The following table gives the ionisation energy, minimum direct gap and electron affinity for 9 films with (11-20) faces that contain arsenic. These values come from r2SCAN calculations carried out in VASP 6.6.1. Prior to these calculations, the structures were relaxed with PBEsol.

```
crystal           crystal structure   film  ionisation energy (eV)  minimum direct gap (eV)  electron affinity (eV)
Ga2SbAs(11-20)                  R3m  6.3 Å                   4.930                    0.533                     4.8
B2SbAs(11-20)                   R3m  7.1 Å                   5.145                    1.050                     4.6
GaIn4As5(11-20)                 R3m  6.4 Å                   5.136                    0.952                     4.5
AlAs(11-20)                wurtzite  6.0 Å                   5.695                    1.625                     4.4
Al5SbAs4(11-20)                 R3m  8.2 Å                   5.412                    1.508                     4.2
AlGaInAs3(11-20)               P3m1  8.2 Å                   5.348                    1.674                     4.0
Ga5SbAs4(11-20)                 R3m  8.1 Å                   5.068                    1.462                     4.0
In3SbAs2(11-20)                P3m1  8.8 Å                   4.998                    1.079                     3.9
SrZn2SbAs(11-20)               P3m1  4.3 Å                   4.380                    1.776                     2.7
```

The largest electron affinity in the set belongs to Ga2SbAs(11-20), at 4.8 eV, while SrZn2SbAs(11-20) has the smallest electron affinity, at 2.7 eV. The minimum direct gap mostly decreases as the electron affinity increases. The trend does not hold for AlAs(11-20) and In3SbAs2(11-20). Although the electron affinity of AlAs(11-20) is larger (4.4 eV compared with 3.9 eV), its minimum direct gap is larger, at 1.625 eV against 1.079 eV.